# Calculated band gaps for crystals that contain scandium

This table holds calculated values of the band gaps for 11 crystals that contain scandium. The calculations were done in GPAW at the MS2 level. All structures had first been relaxed with r2SCAN, and the calculations were then done on those structures. The mean atomic mass follows from the formula and does not depend on the calculations.

| crystal | structure | band gap (eV) | mean atomic mass (u) |
|---|---|---|---|
| ScCo | CsCl type | 0.0 | 52 |
| Sc2AlInSi4O14 | C2 | 4.4 | 26 |
| Sc2TiGeO7 | Cm | 4.6 | 29 |
| ScInN2 | P4/mmm | 0.6 | 47 |
| ScInO3 | R32 | 3.1 | 42 |
| YScTaNbO8 | P2 | 4.0 | 45 |
| LiSc2Rh | Heusler | 0.0 | 50 |
| LuScTa2O8 | Cm | 3.9 | 59 |
| YScSi2O7 | C2 | 5.2 | 27 |
| Sc2SiGeO7 | Cm | 5.0 | 28 |
| Sc3AlIn2N6 | Cm | 1.7 | 40 |

If we separate out the 7 crystals that contain oxygen, their band gap averages 4.3 eV. For the rest, the average is 0.6 eV. There is a general tendency for the mean atomic mass to be lower in crystals whose band gap is larger. Compare LuScTa2O8 with ScInN2. Although the band gap of LuScTa2O8 (3.9 eV) is larger than that of ScInN2 (0.6 eV), the mean atomic mass of LuScTa2O8 (59 u) is higher than that of ScInN2 (47 u).